Each of the 18 crystals that contain calcium in the table was calculated with LDA in Quantum ESPRESSO 7.5, and the columns give the resulting density of states near the Fermi level, band gap, formation energy and mean nearest-neighbour distance.

```
crystal	structure	DOS within 0.2 eV of the Fermi level (states/eV per atom)	band gap (eV)	formation energy (eV/atom)	mean nearest-neighbour distance (Å)
CaNi2Si2	I4/mmm	0.6	0.0	-0.7232	2.411
CaSi2	CdI2 type	0.2	0.0	-0.4440	2.562
Ca2Ni2O5	P4/mmm	0.6	0.0	-2.0572	1.972
Ca2Ti2O5	P4/mmm	0.4	0.0	-3.2887	2.060
CaRh2Ge2	I4/mmm	0.3	0.0	-0.8579	2.559
CaRh2Si2	I4/mmm	0.3	0.0	-1.0481	2.503
CaMoS2Cl	I-4m2	0.6	0.0	-1.2303	2.431
CaZnBeGe2	P4/nmm	0.2	0.0	-0.3839	2.476
Ca2FeCoO6	Fm-3m	0.4	0.0	-2.2420	1.981
CaRh2P2	I4/mmm	0.6	0.0	-1.0846	2.429
BaCaVO4	I4mm	0.4	0.0	-3.0638	2.075
SrCaVO4	I4mm	0.3	0.0	-3.1781	2.015
CaNi2P2	I4/mmm	0.4	0.0	-0.9901	2.374
Ca2CuCl2O2	I4/mmm	0.1	0.0	-2.3791	2.273
CaNi2Ge2	I4/mmm	0.6	0.0	-0.6176	2.464
Ca2TaBiO6	P4/mmm	0.1	0.0	-2.4491	2.190
CaVPbO4	I4mm	0.3	0.0	-2.5289	2.033
CaMoTe2Cl	I-4m2	0.8	0.0	-0.6327	2.617
```

Of all entries, CaZnBeGe2 has the highest formation energy, -0.3839 eV/atom, and Ca2Ti2O5 the lowest, -3.2887 eV/atom. In this table, formation energy and mean nearest-neighbour distance tend to rise together. Against this tendency, Ca2Ni2O5 combines a higher formation energy than BaCaVO4 (-2.0572 eV/atom against -3.0638 eV/atom) with a mean nearest-neighbour distance that is smaller (1.972 Å against 2.075 Å). CaNi2Si2 and CaRh2Si2 also break the tendency: CaNi2Si2 has the higher formation energy, -0.7232 eV/atom compared with -1.0481 eV/atom, while its mean nearest-neighbour distance of 2.411 Å is smaller than the 2.503 Å of CaRh2Si2. The 8 crystals that contain oxygen have a mean formation energy of -2.6484 eV/atom, the others a mean of -0.8012 eV/atom.